For 13 crystals of space group Imm2 we compute the formation energy and longitudinal speed of sound with PET-OMat-S in UPET 0.3.1. The table gives the values.

| crystal | formation energy (eV/atom) | longitudinal speed of sound (km/s) |
|---|---|---|
| Zr3HfTiN5 | −1.7863 | 7.174 |
| HfVN2 | −1.2800 | 6.987 |
| Hf2MoCN2 | −1.1417 | 6.083 |
| LaYRh2As2 | −1.0857 | 4.253 |
| TaNbAsP | −0.7673 | 5.814 |
| SrEuSi3Ge | −0.4395 | 4.441 |
| AlIn2As2P | −0.3152 | 4.612 |
| In3AsP2 | −0.2288 | 4.387 |
| B7As2P3N2 | −0.1031 | 9.233 |
| GaFe2N3 | −0.0719 | 6.651 |
| CrFeTe2 | 0.0235 | 3.340 |
| MnFe2Co | 0.0354 | 6.293 |
| Ge2Sn5C3 | 0.6143 | 4.638 |

Ge2Sn5C3 gives the highest formation energy, 0.6143 eV/atom. At the other end, Zr3HfTiN5 gives −1.7863 eV/atom. Comparing the longitudinal speed of sound with the formation energy, we see no consistent pattern. Averaging over the 3 crystals that contain hafnium, we obtain a formation energy of −1.4027 eV/atom. The remaining crystals average −0.2338 eV/atom.